# Crystals of four elements compared by bulk modulus, Young's modulus and volume per atom

The table lists bulk modulus, Young's modulus and volume per atom for 9 crystals of four elements, calculated with SevenNet-0 in SevenNet.

| crystal | structure | bulk modulus (GPa) | Young's modulus (GPa) | volume per atom (Å³) |
|---|---|---|---|---|
| HfSiSn2O8 | Pmmm | 209.85 | 244.37 | 11.505 |
| LiCoIrSi | F-43m | 185.46 | 156.37 | 11.556 |
| ZrHfCo4Si4 | C2/m | 173.75 | 149.47 | 13.485 |
| PdIrSiGe | Pm | 139.83 | 84.01 | 15.717 |
| GaInBi2O6 | P-6m2 | 138.73 | 104.63 | 14.809 |
| Y2TaP3O | Immm | 107.20 | 97.33 | 20.255 |
| CaMg7O2F12 | Pm | 79.62 | 107.74 | 11.404 |
| HfTi2Pb3O9 | Cmm2 | 73.38 | 99.33 | 13.793 |
| ZnCd3TeSe3 | R3m | 43.62 | 37.17 | 29.745 |

In this table, a larger volume per atom usually comes with a lower Young's modulus. The tendency fails for LiCoIrSi compared with CaMg7O2F12. Its volume per atom is larger (11.556 Å³ against 11.404 Å³), but its Young's modulus is higher (156.37 GPa against 107.74 GPa). HfSiSn2O8 and CaMg7O2F12 have nearly the same volume per atom (11.505 Å³ and 11.404 Å³) but clearly different Young's moduli (244.37 GPa and 107.74 GPa).